Computed band gaps of selected crystals of space group Pnnm

We calculated the band gaps of 10 crystals of space group Pnnm with HSEsol, using VASP 6.6.1. The results are collected in the table. The calculations used structures that had first been relaxed with PBEsol. Mind that the mean atomic mass is not calculated here. It is fixed by the chemical formula.

```
crystal    band gap (eV)  mean atomic mass (u)
OsSe2               0.97                116.06
RuTe2               1.02                118.76
RuAs2               1.07                 83.64
FeAs2               1.28                 68.56
RuSe2               1.30                 86.34
OsP2                1.48                 84.06
AlGaCu2O4           2.98                 35.97
MgCl2               6.30                 31.74
SrCl2               6.61                 52.84
CaCl2               7.00                 36.99
```

- No crystal in the table exceeds the band gap of CaCl2, which is 7.00 eV, and none falls below that of OsSe2, which is 0.97 eV.
- Crystals with a larger band gap mostly have a lower mean atomic mass.
- The tendency does not hold for RuSe2 and RuAs2. With 1.30 eV against 1.07 eV, RuSe2 has the larger band gap, but with 86.34 u against 83.64 u, its mean atomic mass is higher.
- Another such case is OsP2 compared with FeAs2. The band gap of OsP2, 1.48 eV, is larger than the 1.28 eV found for FeAs2, yet the mean atomic mass of OsP2 (84.06 u) is higher than that of FeAs2 (68.56 u).